**Band gaps of crystals that contain scandium**

Calculations with rSCAN, run in VASP 6.6.1, supplied the band gaps of the 8 crystals that contain scandium collected in the table below. Before these calculations, the crystal structures had been relaxed with a different method, r2SCAN. One column stands apart: the mean atomic mass is read off the formula, not obtained from the calculations.

| crystal | band gap (eV) | mean atomic mass (u) |
|---|---|---|
| YSc3B8 (P6/mmm) | 0.00 | 26 |
| Sc2Ge2B (I4/mmm) | 0.00 | 49 |
| Sc2BC2 (I4/mmm) | 0.00 | 25 |
| Sc2AlN3 (I4/mmm) | 0.66 | 26 |
| Sc2Ge2Te4Se (Cm) | 0.74 | 92 |
| ScAl2GaSb4 (Cm) | 1.00 | 82 |
| Ca2ScNbO6 (P4/mmm) | 1.67 | 31 |
| LiScO2 (P4_12_12) | 4.80 | 21 |

No consistent relation between the band gap and the mean atomic mass emerges from these values. Taken as a group, the 3 crystals that contain boron reach an average band gap of 0.00 eV, whereas the rest average 1.77 eV. Whether all of these crystals can be produced is a question such calculations leave open. Some of them are, for now, purely hypothetical.